The table lists longitudinal speed of sound, shear modulus, transverse speed of sound and maximum zone-centre phonon frequency without LO shift for 15 crystals that contain niobium, calculated with PET-OMAD-S in UPET.

| crystal | structure | longitudinal speed of sound (km/s) | shear modulus (GPa) | transverse speed of sound (km/s) | max. phonon at Γ, no LO shift (cm⁻¹) |
|---|---|---|---|---|---|
| Ti4NbN5 | Immm | 8.8 | 150 | 4.937 | 600.6 |
| ZrTaNbSi6 | P2 | 6.7 | 108 | 4.051 | 375.5 |
| Zr2Nb3N5 | R-3m | 7.3 | 126 | 3.966 | 554.0 |
| ZrTa3Nb4N8 | P3m1 | 6.8 | 166 | 3.893 | 658.9 |
| Ta2NbCN2 | P3m1 | 6.5 | 178 | 3.753 | 657.8 |
| ZrHfNbN3 | P3m1 | 6.7 | 141 | 3.752 | 559.8 |
| TaNbMo4P6 | Cm | 6.6 | 109 | 3.688 | 409.1 |
| Ta4NbC5 | I4/mmm | 6.2 | 152 | 3.384 | 648.0 |
| TaNbWC3 | I4mm | 6.3 | 144 | 3.360 | 664.2 |
| Nb6As5P | C2 | 5.8 | 78 | 3.147 | 349.2 |
| Ta5NbC3 | P31m | 5.1 | 105 | 2.739 | 688.6 |
| TaNbC2 | R3m | 5.8 | 64 | 2.673 | 654.5 |
| TaNbP2 | P4/mmm | 5.5 | 56 | 2.524 | 371.4 |
| TiNbMo2 | Cmmm | 5.3 | 48 | 2.351 | 237.6 |
| Li2Nb3TeS6 | Amm2 | 4.6 | 22 | 2.239 | 423.2 |

As a rule, though not without exceptions, a crystal with a higher longitudinal speed of sound also has a higher transverse speed of sound. Not every pair follows this. For TaNbP2 the longitudinal speed of sound is 5.5 km/s, for Ta5NbC3 it is 5.1 km/s, yet the transverse speed of sound of TaNbP2, at 2.524 km/s, is lower than the 2.739 km/s of Ta5NbC3.